# Crystals that contain sulfur: densities of states near the Fermi level

Here you will find calculated values of the densities of states near the Fermi level for 13 crystals that contain sulfur. The calculations were done with LDA in FLEUR. Structural relaxation was done beforehand with PBE+D3(BJ), and the values here were calculated on those structures. Please keep in mind that the mean atomic mass follows from the formula alone and did not come out of the calculations.

```
crystal    structure  DOS within 0.2 eV of the Fermi level (states/eV per atom)  mean atomic mass (u)
HfTeS2        P2_1/m                                                       0.08                 92.55
Ge2Se3S         P3m1                                                       0.26                 69.04
MoS2            R-3m                                                       0.32                 53.36
PtW2S6          P3m1                                                       0.35                 83.90
ScNbPS2          R3m                                                       0.45                 46.59
NbSnSeS3        P3m1                                                       0.50                 64.46
VMoS4          P-6m2                                                       0.51                 45.86
NbS2            R-3m                                                       0.56                 52.34
TiMoS4            Cm                                                       0.59                 45.34
NbSbS4          P3m1                                                       0.61                 57.15
NbPtS4          P2/m                                                       0.61                 69.37
TaSeS         P6_3mc                                                       0.76                 97.33
Re2Te2SeS       P3m1                                                       0.77                123.11
```

Of all crystals in the table, Re2Te2SeS has the highest density of states near the Fermi level (0.77 states/eV per atom) and HfTeS2 the lowest (0.08 states/eV per atom). Comparing the mean atomic mass with the density of states near the Fermi level across the table, no clear pattern appears. Although Ge2Se3S and NbPtS4 are almost equal in mean atomic mass (69.04 u against 69.37 u), the density of states near the Fermi level of Ge2Se3S is 0.26 states/eV per atom and that of NbPtS4 is 0.61 states/eV per atom. Not every crystal here is known to be makeable. Calculations like these cannot settle that, and some of the crystals exist only on paper.